### Fermi velocities of crystals that contain nitrogen

The Fermi velocities in this table were calculated for 11 crystals that contain nitrogen with WC. The calculations were run in FLEUR. Before these calculations, the structures were relaxed with PBE. The mean atomic mass is not a result of the calculations but follows directly from the formula.

| crystal | structure | mean Fermi velocity (×10⁵ m/s) | mean atomic mass (u) |
|---|---|---|---|
| ScBN2 | P4/mmm | 4.55 | 20.95 |
| ZrTiN2 | P4/mmm | 7.11 | 41.78 |
| ZrCrN2 | P-6m2 | 1.65 | 42.81 |
| NbVN2 | P3m1 | 2.64 | 42.97 |
| CrMoN2 | Pmm2 | 3.42 | 43.99 |
| Zr2CN | R-3m | 8.10 | 52.12 |
| NbMoN2 | P-3m1 | 5.92 | 54.22 |
| HfCrCN | P4/mmm | 3.96 | 64.13 |
| TbN | rock salt | 0.75 | 86.47 |
| HfN | rock salt | 10.75 | 96.25 |
| WN | wurtzite | 3.87 | 98.92 |

For the crystals listed, the Fermi velocity and the mean atomic mass appear to be unrelated in any clear way. The Fermi velocity is highest for HfN and lowest for TbN, with values of 10.75 ×10⁵ m/s and 0.75 ×10⁵ m/s.